### Maximum atomic spin moment, substitution energy, distance to the site's neighbours and change in volume per atom of point defects in crystals that contain calcium

We collect here the maximum atomic spin moment, substitution energy, distance to the site's neighbours and change in volume per atom of 8 point defects in crystals that contain calcium. r2SCAN calculations in the unnamed plane-wave code provide every value.

| crystal | crystal structure | defect | max. spin moment of an atom (μB) | substitution energy (eV) | mean distance to neighbours (Å) | change in volume (%) |
|---|---|---|---|---|---|---|
| Ca2NCl | R-3m | Ge-doped, cell of 28 atoms | 0.32 | 3.78 | 2.776 | 6.42 |
| CaAl2O4 | P2_1/m | Sn-doped, cell of 28 atoms | 0.17 | 6.75 | 2.162 | 5.60 |
| CaYMg4 | F-43m | Mn-doped, cell of 24 atoms | 4.38 | 0.39 | 2.989 | -1.24 |
| CaTiGeO5 | C2/c | In-doped, cell of 32 atoms | 0.28 | 7.14 | 2.129 | 2.96 |
| CaF2 | fluorite | Ti-doped, cell of 48 atoms | 1.61 | 3.23 | 2.278 | -1.04 |
| Ca2SnO4 | Pbam | V-doped, cell of 28 atoms | 0.85 | -2.08 | 2.000 | -2.20 |
| CaNi4O8 | R-3m | N-doped, cell of 26 atoms | 1.63 | 3.16 | 1.888 | -1.01 |
| Ca2Ta2O7 | Fd-3m | P-doped, cell of 44 atoms | 0.45 | 8.39 | 2.375 | 3.14 |

Of all entries, Ge-doped Ca2NCl shows the largest change in volume per atom (6.42 %), while V-doped Ca2SnO4 shows the smallest (-2.20 %). The substitution energy and the change in volume per atom mostly rise together in this table. Compare In-doped CaTiGeO5 with Ge-doped Ca2NCl: the substitution energy of In-doped CaTiGeO5, 7.14 eV, exceeds that of Ge-doped Ca2NCl, 3.78 eV, yet the change in volume per atom of In-doped CaTiGeO5, 2.96 %, is smaller than the 6.42 % of Ge-doped Ca2NCl.